The table lists the density of states near the Fermi level and formation energy of 9 crystals that contain sulfur. We calculate all values with rVV10 in VASP. Whether all of these crystals can be prepared remains open from such calculations, since some exist only on paper.

| crystal | structure | DOS within 0.2 eV of the Fermi level (states/eV per atom) | formation energy (eV/atom) |
|---|---|---|---|
| ScGaGeS4 | R3m | 0.21 | -1.031 |
| VMoS4 | C2/m | 0.57 | -0.841 |
| TaPt2S6 | C2/m | 0.59 | -0.605 |
| NbPt2S6 | C2/m | 0.61 | -0.596 |
| VPt2S6 | C2/m | 0.47 | -0.559 |
| TaPtSe2S2 | C2/m | 0.55 | -0.543 |
| CrReS4 | P-6m2 | 0.65 | -0.540 |
| WSnSe2S2 | P-3m1 | 0.31 | -0.303 |
| In2GeTe2S2 | R3m | 0.59 | -0.153 |

The table spans density of states near the Fermi level values between 0.21 states/eV per atom, for ScGaGeS4, and 0.65 states/eV per atom, for CrReS4. The formation energy and the density of states near the Fermi level show no clear relation in this table.